For 15 crystals of space group Imm2 that contain arsenic, the band gaps were calculated with PBEsol+D3(BJ) in GPAW and are given in the table. The calculations were based on structures previously relaxed with r2SCAN. Mean atomic masses are taken from the chemical formula and are not results of the calculations.

<table>
<tr><th>crystal</th><th>band gap (eV)</th><th>mean atomic mass (u)</th></tr>
<tr><td>GaIn2Sb2As</td><td>0.0</td><td>103.0</td></tr>
<tr><td>In5SbAs4</td><td>0.0</td><td>99.6</td></tr>
<tr><td>In3As2N</td><td>0.0</td><td>84.7</td></tr>
<tr><td>AlIn2As3</td><td>0.3</td><td>80.2</td></tr>
<tr><td>Ga2InAs2P</td><td>0.5</td><td>72.5</td></tr>
<tr><td>Ga5As4P</td><td>0.7</td><td>67.9</td></tr>
<tr><td>Ga5As3P2</td><td>1.0</td><td>63.5</td></tr>
<tr><td>Ga3As2N</td><td>0.0</td><td>62.2</td></tr>
<tr><td>B3Sb2As</td><td>0.6</td><td>58.5</td></tr>
<tr><td>AlGa2As2P</td><td>1.3</td><td>57.9</td></tr>
<tr><td>Al5SbAs4</td><td>0.8</td><td>55.6</td></tr>
<tr><td>Al2InAsP2</td><td>1.1</td><td>50.9</td></tr>
<tr><td>Cs2Al2As2O7</td><td>3.6</td><td>44.7</td></tr>
<tr><td>CsRbAl2As2O7</td><td>3.7</td><td>41.1</td></tr>
<tr><td>B3AsP2</td><td>1.0</td><td>28.2</td></tr>
</table>

The 6 crystals that contain aluminium have a mean band gap of 1.8 eV, the others one of 0.4 eV. A tendency is seen for the band gap to be smaller in crystals whose mean atomic mass is higher. This does not hold for Ga2InAs2P and Ga3As2N. The mean atomic mass of Ga2InAs2P is higher, 72.5 u against 62.2 u, while its band gap is larger, 0.5 eV against 0.0 eV.

It should be kept in mind that PBEsol+D3(BJ) usually gives band gaps below the measured values. It cannot be concluded from these calculations that all of the crystals can be made. Several exist only on paper.